**Calculated elastic constant C44 and Young's modulus of crystals of space group P-3m1 that contain copper**

Listed here are the elastic constant C44 and Young's modulus of 14 crystals of space group P-3m1 that contain copper, as obtained from PET-OMat-S calculations run in UPET.

```
crystal      C44 (GPa)  Young's modulus (GPa)
Co6Cu             67.5                  213.5
NiCu2Ag           37.3                  124.6
Al6Cu2Pt          36.8                  105.8
Al6CoCu2          40.3                  105.2
Al6NiCu2          38.7                  104.4
Al6Cu2Ru          35.6                   96.0
In2Cu9Sn          27.1                   86.6
CoCu5Sn6          43.7                   79.2
Cu5AuSn6          36.2                   74.5
CoCu2Au3Sn6       32.4                   62.9
CuAu3Sn4          25.1                   62.3
CuAuSb2           18.9                   51.3
CuAgSb2           19.8                   46.2
CrCuTe2           14.8                   43.2
```

No crystal in the table exceeds the elastic constant C44 of Co6Cu, which is 67.5 GPa, and none falls below that of CrCuTe2, which is 14.8 GPa. As a rule, the Young's modulus is higher where the elastic constant C44 is higher, though the rule is not strict. Compare CoCu5Sn6 with Al6Cu2Pt. The elastic constant C44 of CoCu5Sn6 is higher (43.7 GPa against 36.8 GPa), while its Young's modulus is lower (79.2 GPa against 105.8 GPa), contrary to the tendency. Another such case is Al6CoCu2 compared with NiCu2Ag. The elastic constant C44 of Al6CoCu2, 40.3 GPa, is higher than the 37.3 GPa found for NiCu2Ag, yet the Young's modulus of Al6CoCu2 (105.2 GPa) is lower than that of NiCu2Ag (124.6 GPa). The mean elastic constant C44 is 46.0 GPa for the 4 crystals that contain cobalt and 29.0 GPa for all others.